Computed substitution energy, change in volume per atom, density of states near the Fermi level and distance to the site's neighbours for point defects in crystals that contain calcium

For 13 point defects in crystals that contain calcium, the substitution energy, change in volume per atom, density of states near the Fermi level and distance to the site's neighbours were calculated with PBEsol using the unnamed plane-wave code. The results are tabulated below.

| crystal | crystal structure | defect | substitution energy (eV) | change in volume (%) | DOS within 0.4 eV of the Fermi level (states/eV per atom) | mean distance to neighbours (Å) |
|---|---|---|---|---|---|---|
| CaPd5 | P6/mmm | Na-doped, +1.6% biaxial strain in the (0001) plane, cell of 36 atoms | 2.4 | -0.13 | 0.8 | 3.3251 |
| Ca5Si3 | I4/mcm | Ni-doped, cell of 32 atoms | 1.9 | -0.48 | 0.5 | 3.1723 |
| CaAl2Ni3 | P6/mmm | Ba-doped, cell of 36 atoms | 1.1 | 1.74 | 0.5 | 3.2186 |
| SrCaZr2Al8 | R3m | Nb-doped, cell of 48 atoms | 1.0 | -0.68 | 0.5 | 3.1526 |
| Ca3NbO4 | Pm-3m | Mg-doped, cell of 32 atoms | 0.9 | -1.78 | 0.4 | 2.1816 |
| CaPd5Se | P4/mmm | Zn-doped, cell of 28 atoms | 0.8 | -2.08 | 0.4 | 2.7835 |
| Ca3Ga8 | Immm | Pb-doped, cell of 33 atoms | 0.7 | 2.37 | 0.3 | 2.6496 |
| CaSb2 | Cmcm | Ga-doped, cell of 24 atoms | 0.4 | -0.23 | 0.3 | 3.0520 |
| CaYMg4 | F-43m | Cd-doped, cell of 24 atoms | -0.5 | -1.13 | 0.8 | 2.9848 |
| CaNi4O8 | R-3m | Co-doped, cell of 26 atoms | -1.0 | -1.57 | 0.6 | 1.8837 |
| CaCu2O3 | Pmmn | La-doped, cell of 48 atoms | -1.4 | 1.40 | 0.3 | 2.4328 |
| Ca2CuO3 | Immm | Li-doped, cell of 30 atoms | -1.6 | -0.67 | 0.1 | 1.9530 |
| CaCuO2 | P4/mmm | Ga-doped, cell of 32 atoms | -1.8 | 0.88 | 0.1 | 1.8988 |

Crystals with a larger distance to the site's neighbours mostly had a higher substitution energy as well. Against this, Cd-doped CaYMg4 had a larger distance to the site's neighbours than Mg-doped Ca3NbO4 (2.9848 Å and 2.1816 Å), while its substitution energy was lower (-0.5 eV and 0.9 eV). A further departure was recorded for Ga-doped CaSb2 relative to Zn-doped CaPd5Se. Its distance to the site's neighbours was larger (3.0520 Å against 2.7835 Å), and its substitution energy was nevertheless lower (0.4 eV against 0.8 eV). Averaged over the 5 crystals that contain oxygen, the distance to the site's neighbours was 2.0700 Å, against 3.0423 Å for the rest. Only neutral defects were considered, and the pure elements served as the reservoirs for exchanged atoms.